## The volume per atom and density of crystals of space group P6/mmm

We have now completed PBEsol calculations in the unnamed plane-wave code for 6 crystals of space group P6/mmm, and the table below gives the resulting volume per atom and density for each of them.

```
crystal	volume per atom (Å³)	density (g/cm³)
Pd	15.74	11.23
LaRu3Si2	16.36	8.43
YGa2	20.19	6.26
Sc	23.45	3.18
Cs3P	60.40	2.95
Cl	26.64	2.21
```

There is a general tendency for the density to be lower where the volume per atom is larger, even if not every crystal follows it. Against this trend, Cs3P combines a larger volume per atom than Cl (60.40 Å³ versus 26.64 Å³) with a density that is higher (2.95 g/cm³ versus 2.21 g/cm³). Although Cs3P has the larger volume per atom, it is the denser of the two because its atoms are heavier on average, with a mean atomic mass of 107 u against 35 u for Cl. Since density is the mean atomic mass divided by the volume per atom, this difference in mass accounts for the result.